**Calculated density and lattice parameter a for crystals of the ReO3 type**

We calculated density and lattice parameter a for 9 crystals of the ReO3 type with PBE, running VASP 6.6.1. The values follow. Mean atomic mass needs no calculation and is derived from the formula.

```
crystal	density (g/cm³)	a (Å)	mean atomic mass (u)
Cu3C	5.9	3.84	51
InSb3	4.2	5.76	120
HfAs3	4.9	5.16	101
Hf3Te	7.4	5.30	166
Rb3N	2.2	5.93	68
AsH3	2.7	3.63	19
MoH3	3.7	3.53	25
AlP3	2.0	4.65	30
FeSi3	2.9	4.31	35
```

The lattice parameter a is largest for Rb3N and smallest for MoH3. Crystals with a larger lattice parameter a mostly have a higher mean atomic mass as well. An exception is Rb3N. Its lattice parameter a, 5.93 Å, is larger than that of Hf3Te, 5.30 Å, but its mean atomic mass, 68 u, is lower than the 166 u of Hf3Te.